For 20 crystals of three elements, we calculated the bulk modulus and shear modulus with PET-OMat-S, using UPET 0.3.1, and collect the results here.

```
crystal   structure  bulk modulus (GPa)  shear modulus (GPa)
CuAg2Sn      Pmn2_1                  81                   19
La2ZnAu      P4/mmm                  51                   19
Sn4Te3Se     P4/mmm                  39                   20
Cu6SeS5          Cm                  78                   22
BaEuAl8        Cmmm                  54                   27
AlGa5Sb6         Cm                  44                   28
NiAgSb2       P-3m1                  81                   28
SrVAs2       I4/mmm                  64                   36
MgGaNi2     Heusler                 123                   36
MgVAs2     P6_3/mmc                  75                   39
TiZnNi2     Heusler                 158                   41
Ta8Si7C       Fm-3m                 167                   49
Ti2AlMo      P4/mmm                 130                   57
Zr2HfC     P6_3/mmc                 112                   59
Zr2TaP3      I4/mmm                 148                   70
CoNiB          Fmmm                 260                  111
ScZrN2         Pmmn                 215                  152
Sc3TiN4       Pm-3m                 204                  165
Ti5VC6         C2/m                 254                  176
NbV3C4        Pm-3m                 271                  188
```

Broadly, a higher shear modulus goes with a higher bulk modulus in this set. Compare AlGa5Sb6 and CuAg2Sn: AlGa5Sb6 has the higher shear modulus, 28 GPa against 19 GPa, yet its bulk modulus of 44 GPa is lower than the 81 GPa found for CuAg2Sn.